# The shear modulus, Poisson's ratio, formation energy and volume per atom of crystals that contain bismuth

The table lists the shear modulus, Poisson's ratio, formation energy and volume per atom of 14 crystals that contain bismuth, calculated with rVV10 in the unnamed code.

```
crystal       structure  shear modulus (GPa)  Poisson's ratio  formation energy (eV/atom)  volume per atom (Å³)
Bi5SbTe7Se2        P3m1                   20             0.26                       −0.24                 34.32
Bi2Te2Se           R-3m                   20             0.26                       −0.30                 34.00
PbBi2Te2S2         R-3m                   21             0.26                       −0.44                 31.26
Hg3BiSbS2Cl8         Cm                   10             0.34                       −0.85                 27.23
BiSbSe2S           P2/m                   22             0.26                       −0.37                 27.99
GeBiSbTe4          R-3m                   22             0.24                       −0.15                 33.23
Bi3SbSe4S2           Pm                   22             0.26                       −0.40                 28.46
BiAsTe3            C2/m                   18             0.27                       −0.08                 33.25
Hg3Bi2S2Cl8        C2/m                   10             0.35                       −0.89                 27.38
BiSbTeSe2           R3m                   22             0.26                       −0.24                 30.96
Bi2Te2Se             Cm                   15             0.29                       −0.25                 34.62
GeSnBi4S8          C2/m                   24             0.25                       −0.49                 25.88
GeSnBi4Se8         C2/m                   23             0.25                       −0.38                 28.91
Ga4BiSb3           I4mm                    9             0.37                        0.03                 27.36
```

The shear modulus ranges from 9 GPa for Ga4BiSb3 to 24 GPa for GeSnBi4S8. Where the shear modulus is higher, the Poisson's ratio is usually lower. One departure from the trend concerns GeSnBi4S8 and GeBiSbTe4. The shear modulus is 24 GPa for GeSnBi4S8 and 22 GPa for GeBiSbTe4, while the Poisson's ratio is 0.25 and 0.24 respectively, so the Poisson's ratio of GeSnBi4S8 is higher. Of the entries, 3 contain germanium. Their shear modulus averages 23 GPa, against 17 GPa for the others.